Using Quantum ESPRESSO 7.5 and PBEsol, we calculated the maximum shift of a host atom, density of states near the Fermi level and defect formation energy of 14 carbon interstitials, and the table that follows lists them for each crystal.

```json
[
  {"crystal": "TaNb2N3", "crystal structure": "P-6m2", "defect": "C interstitial, cell of 25 atoms", "max. shift of a host atom (Å)": 0.700, "DOS within 0.4 eV of the Fermi level (states/eV per atom)": 0.207, "defect formation energy (eV)": 5.820},
  {"crystal": "NbN", "crystal structure": "WC type", "defect": "C interstitial, cell of 37 atoms", "max. shift of a host atom (Å)": 0.811, "DOS within 0.4 eV of the Fermi level (states/eV per atom)": 0.161, "defect formation energy (eV)": 5.294},
  {"crystal": "HfTa2Nb3N6", "crystal structure": "Amm2", "defect": "C interstitial, cell of 25 atoms", "max. shift of a host atom (Å)": 1.409, "DOS within 0.4 eV of the Fermi level (states/eV per atom)": 0.237, "defect formation energy (eV)": 4.712},
  {"crystal": "Si8GeC7", "crystal structure": "Cm", "defect": "C interstitial, cell of 33 atoms", "max. shift of a host atom (Å)": 0.267, "DOS within 0.4 eV of the Fermi level (states/eV per atom)": 0.064, "defect formation energy (eV)": 4.494},
  {"crystal": "ZrHfCN", "crystal structure": "R3m", "defect": "C interstitial, cell of 29 atoms", "max. shift of a host atom (Å)": 0.338, "DOS within 0.4 eV of the Fermi level (states/eV per atom)": 0.238, "defect formation energy (eV)": 4.431},
  {"crystal": "TaWMo2N4", "crystal structure": "P3m1", "defect": "C interstitial, cell of 33 atoms", "max. shift of a host atom (Å)": 0.797, "DOS within 0.4 eV of the Fermi level (states/eV per atom)": 0.340, "defect formation energy (eV)": 4.323},
  {"crystal": "Ti2CS", "crystal structure": "P6_3/mmc", "defect": "C interstitial, cell of 33 atoms", "max. shift of a host atom (Å)": 0.638, "DOS within 0.4 eV of the Fermi level (states/eV per atom)": 0.325, "defect formation energy (eV)": 3.720},
  {"crystal": "Hf2InC", "crystal structure": "P6_3/mmc", "defect": "C interstitial, cell of 33 atoms", "max. shift of a host atom (Å)": 0.188, "DOS within 0.4 eV of the Fermi level (states/eV per atom)": 0.361, "defect formation energy (eV)": 2.556},
  {"crystal": "CaSi2", "crystal structure": "R-3m", "defect": "C interstitial, cell of 25 atoms", "max. shift of a host atom (Å)": 0.670, "DOS within 0.4 eV of the Fermi level (states/eV per atom)": 0.207, "defect formation energy (eV)": 2.545},
  {"crystal": "Ba", "crystal structure": "bcc", "defect": "C interstitial, cell of 33 atoms", "max. shift of a host atom (Å)": 0.505, "DOS within 0.4 eV of the Fermi level (states/eV per atom)": 1.452, "defect formation energy (eV)": 2.094},
  {"crystal": "Nb5Te4", "crystal structure": "I4/m", "defect": "C interstitial, cell of 28 atoms", "max. shift of a host atom (Å)": 0.996, "DOS within 0.4 eV of the Fermi level (states/eV per atom)": 0.615, "defect formation energy (eV)": 1.691},
  {"crystal": "Ta", "crystal structure": "bcc", "defect": "C interstitial, cell of 33 atoms", "max. shift of a host atom (Å)": 0.397, "DOS within 0.4 eV of the Fermi level (states/eV per atom)": 1.103, "defect formation energy (eV)": -0.926},
  {"crystal": "Nb", "crystal structure": "bcc", "defect": "C interstitial, cell of 33 atoms", "max. shift of a host atom (Å)": 0.421, "DOS within 0.4 eV of the Fermi level (states/eV per atom)": 1.134, "defect formation energy (eV)": -0.939},
  {"crystal": "Zr", "crystal structure": "hcp", "defect": "C interstitial, cell of 37 atoms", "max. shift of a host atom (Å)": 0.029, "DOS within 0.4 eV of the Fermi level (states/eV per atom)": 1.032, "defect formation energy (eV)": -1.735}
]
```

The density of states near the Fermi level ranges from 0.064 states/eV per atom for the C interstitial in Si8GeC7 up to 1.452 states/eV per atom for the C interstitial in Ba. If you plot the defect formation energy against the density of states near the Fermi level, most points follow a falling trend, so a higher density of states near the Fermi level usually means a lower defect formation energy.

Not every pair follows the trend. Compare the C interstitial in TaWMo2N4 and the C interstitial in CaSi2: the density of states near the Fermi level is 0.340 states/eV per atom for the C interstitial in TaWMo2N4 and 0.207 states/eV per atom for the C interstitial in CaSi2, while the defect formation energy is 4.323 eV and 2.545 eV, so here the defect formation energy is higher for the crystal whose density of states near the Fermi level is higher. Grouping the crystals gives the following means for the density of states near the Fermi level: 0.237 states/eV per atom for the 5 that contain nitrogen, and 0.699 states/eV per atom for the remainder.